Calculated volume per atom and maximum atomic spin moment of crystals of space group P3m1 that contain silver

For 10 crystals of space group P3m1 that contain silver, the volume per atom and maximum atomic spin moment were calculated with PBEsol using VASP 6.6.1. The results are collected in the following table.

```
crystal         volume per atom (Å³)  max. spin moment of an atom (μB)
Co2Ag5Pd2Sn3                   16.46                             1.730
InCoCuAg                       16.30                             1.471
In2Co3Cu3Ag3Pd                 15.75                             1.579
InCoAgPd3                      15.20                             1.941
AlCoAg                         13.83                             0.968
NiAg                           13.66                             0.546
Co6Ag5Ru3                      13.31                             1.667
CoCuAg                         12.97                             1.640
Co7Cu2Ag3                      12.26                             1.689
Co5Ni4Ag                       11.08                             1.702
```

The maximum atomic spin moment and the volume per atom do not appear to be related in any systematic way here. Of the crystals in the table, InCoAgPd3 has the largest maximum atomic spin moment at 1.941 μB, and NiAg the smallest at 0.546 μB. Although the maximum atomic spin moment is almost identical for Co2Ag5Pd2Sn3 (1.730 μB) and Co5Ni4Ag (1.702 μB), the volume per atom is 16.46 Å³ for the former and 11.08 Å³ for the latter.